Crystals of space group R3m that contain nitrogen compared by mean nearest-neighbour distance, density and formation energy

Calculated with SevenNet-l3i5+D3(BJ) in SevenNet, the mean nearest-neighbour distance, density and formation energy of 12 crystals of space group R3m that contain nitrogen are collected in the table below. No calculation is behind the mean atomic mass. It is fixed by the formula.

```
crystal,mean nearest-neighbour distance (Å),mean atomic mass (u),density (g/cm³),formation energy (eV/atom)
Zr2BrN2Cl,2.37,54.30,5.000,-1.85
LiNO3,1.41,13.79,1.997,-0.93
YSc5In2N8,2.28,40.96,5.659,-1.51
YSc2In2N5,2.31,47.85,6.344,-1.15
ZrHfN2Cl2,2.33,61.44,5.969,-1.96
Ga3In2As4N,2.35,75.25,5.560,-0.15
InBPN,1.81,42.65,5.074,-0.25
ZnSiN2,1.78,30.37,4.814,-0.62
Ga3In2N5,2.00,50.88,6.410,-0.30
ZnGeN2,1.88,41.51,5.915,-0.14
GaBPN,1.75,31.38,4.452,-0.44
AlBPN,1.74,20.69,3.085,-0.79
```

Where mean nearest-neighbour distance is larger, mean atomic mass is usually higher too. Compare YSc5In2N8 with InBPN. The mean nearest-neighbour distance of YSc5In2N8 is larger (2.28 Å against 1.81 Å), yet its mean atomic mass (40.96 u) is lower than that of InBPN (42.65 u). Mean nearest-neighbour distance ranges from 1.41 Å for LiNO3 up to 2.37 Å for Zr2BrN2Cl.